## A computational survey of formation energy, density and band gap in crystals of space group Cm that contain selenium

Using VASP at the r2SCAN level, I obtained the formation energy, density and band gap for 10 crystals of space group Cm that contain selenium, as tabulated below.

| crystal | formation energy (eV/atom) | density (g/cm³) | band gap (eV) |
|---|---|---|---|
| Mg2SeS | -1.5617 | 2.725 | 3.592 |
| Mg5TeSe3S | -1.3717 | 4.093 | 2.176 |
| Zn4TeSeS2 | -0.7913 | 4.916 | 1.434 |
| Zn3CdTeSeS2 | -0.7475 | 5.026 | 0.916 |
| BaAg2GeSeS3 | -0.9115 | 5.098 | 0.859 |
| Bi3SbTe5Se | -0.2525 | 7.007 | 0.717 |
| In2Se2S | -0.6882 | 4.822 | 0.648 |
| In8CdHgSb8Se2 | -0.2832 | 5.735 | 0.000 |
| IrTeSe | -0.3579 | 10.090 | 0.000 |
| Ir3Te2Se4 | -0.3874 | 10.058 | 0.000 |

In general, the formation energy is lower where the band gap is larger, although the trend is not strict. An exception is found for Bi3SbTe5Se and Ir3Te2Se4: the band gap of Bi3SbTe5Se is larger (0.717 eV against 0.000 eV), yet its formation energy is higher (-0.2525 eV/atom against -0.3874 eV/atom). Among the crystals, 6 contain sulfur. Their mean band gap is 1.604 eV, compared with 0.179 eV for the others.